### Calculated density, mean nearest-neighbour distance, density of states near the Fermi level and Fermi velocity of crystals that contain tungsten

The table below lists the density, mean nearest-neighbour distance, density of states near the Fermi level and Fermi velocity of 9 crystals that contain tungsten, all calculated with PBE in GPAW.

<table>
<tr><th>crystal</th><th>density (g/cm³)</th><th>mean nearest-neighbour distance (Å)</th><th>DOS within 0.2 eV of the Fermi level (states/eV per atom)</th><th>mean Fermi velocity (×10⁵ m/s)</th></tr>
<tr><td>AlWN2 (P3m1)</td><td>8.77</td><td>1.91</td><td>0.69</td><td>2.37</td></tr>
<tr><td>VWB2 (Pmm2)</td><td>9.84</td><td>2.01</td><td>0.59</td><td>3.90</td></tr>
<tr><td>WMoSiC (Pmm2)</td><td>10.21</td><td>2.29</td><td>0.48</td><td>3.76</td></tr>
<tr><td>VWN2 (P-6m2)</td><td>11.40</td><td>2.13</td><td>0.50</td><td>4.26</td></tr>
<tr><td>CuW (R-3m)</td><td>14.21</td><td>2.71</td><td>0.64</td><td>5.65</td></tr>
<tr><td>NiW2 (fluorite)</td><td>14.72</td><td>2.50</td><td>1.26</td><td>3.52</td></tr>
<tr><td>RuW3 (P2/m)</td><td>17.35</td><td>2.70</td><td>0.88</td><td>4.38</td></tr>
<tr><td>AgIr2W (P4/mmm)</td><td>17.91</td><td>2.73</td><td>0.81</td><td>5.12</td></tr>
<tr><td>PtIrW2 (Pmm2)</td><td>20.50</td><td>2.75</td><td>0.51</td><td>5.18</td></tr>
</table>

- If we order the crystals by mean nearest-neighbour distance, the density mostly increases along the list as well.
- A case that runs against it is WMoSiC, whose mean nearest-neighbour distance of 2.29 Å exceeds the 2.13 Å of VWN2, while its density of 10.21 g/cm³ is lower than the value for VWN2, 11.40 g/cm³.
- Of the crystals in the table, PtIrW2 has the largest mean nearest-neighbour distance, 2.75 Å, and AlWN2 the smallest, 1.91 Å.